# Computed mean nearest-neighbour distances of crystals of space group P-3m1

This table lists the mean nearest-neighbour distances of 17 crystals of space group P-3m1, as calculated with r2SCAN in VASP. No calculation is involved in the mean atomic mass, which is taken from the formula.

\begin{tabular}{lrr}
\hline
crystal & mean atomic mass (u) & mean nearest-neighbour distance (Å) \\
\hline
InAu & 155.89 & 2.78 \\
ZrHfN2 & 74.43 & 2.27 \\
HfNbAlN3 & 56.73 & 2.13 \\
HgPd2Te3 & 132.71 & 2.69 \\
Sc4Mn7Al & 49.28 & 2.55 \\
CdPb2Te2S & 135.68 & 3.02 \\
Pr2O3 & 65.96 & 2.38 \\
Al3Ru2 & 56.62 & 2.49 \\
InCu & 89.18 & 2.56 \\
CsRbI2 & 118.04 & 3.77 \\
Zr6C5N & 51.78 & 2.32 \\
Ba3SeO2 & 87.16 & 2.89 \\
Y3ZnAg2 & 91.31 & 3.09 \\
NaIrS2 & 69.83 & 2.52 \\
InAg & 111.34 & 2.89 \\
MgBe2As2 & 38.43 & 2.39 \\
Rb2ZrF6 & 41.79 & 2.21 \\
\hline
\end{tabular}

The table shows a tendency for a larger mean nearest-neighbour distance to go along with a higher mean atomic mass. Compared with ZrHfN2, Sc4Mn7Al has the larger mean nearest-neighbour distance (2.55 Å against 2.27 Å), yet its mean atomic mass, at 49.28 u against 74.43 u, is lower. The largest mean nearest-neighbour distance in the table belongs to CsRbI2 (3.77 Å), the smallest to HfNbAlN3 (2.13 Å).